# Crystals of space group R-3: maximum atomic spin moment, density and band gap

Here we turn to 7 crystals of space group R-3. Their maximum atomic spin moment, density and band gap, as calculated with LDA in CP2K, are listed in the table that follows. The column for the mean atomic mass requires no calculation, as it is given by the formula of each crystal.

<table>
<tr><th>crystal</th><th>max. spin moment of an atom (μB)</th><th>mean atomic mass (u)</th><th>density (g/cm³)</th><th>band gap (eV)</th></tr>
<tr><td>NaLa2FeO6</td><td>2.42</td><td>45.26</td><td>6.438</td><td>0.8</td></tr>
<tr><td>NaY2FeO6</td><td>2.43</td><td>35.26</td><td>5.335</td><td>0.8</td></tr>
<tr><td>CuSnO3</td><td>0.61</td><td>46.05</td><td>7.005</td><td>0.0</td></tr>
<tr><td>Cr2Se3</td><td>2.84</td><td>68.18</td><td>6.320</td><td>0.0</td></tr>
<tr><td>CrSnTe3</td><td>3.42</td><td>110.70</td><td>6.530</td><td>0.0</td></tr>
<tr><td>CrSiTe3</td><td>3.42</td><td>92.58</td><td>5.853</td><td>0.4</td></tr>
<tr><td>NaSc2FeO6</td><td>2.39</td><td>26.47</td><td>4.023</td><td>0.9</td></tr>
</table>

Of the crystals in the table, CuSnO3 has the highest density, 7.005 g/cm³, and NaSc2FeO6 the lowest, 4.023 g/cm³. In most cases, a crystal with a larger band gap has a lower density, though this should be read as a tendency rather than a strict rule. Looking closely, NaLa2FeO6 and CrSiTe3 do not fit the pattern. The band gap is 0.8 eV for NaLa2FeO6 and 0.4 eV for CrSiTe3, while the density is 6.438 g/cm³ for NaLa2FeO6 and 5.853 g/cm³ for CrSiTe3, so the density of NaLa2FeO6 is higher. Splitting the table into the 3 crystals that contain sodium and those that do not, we find mean values of the density of 5.265 g/cm³ and 6.427 g/cm³ respectively.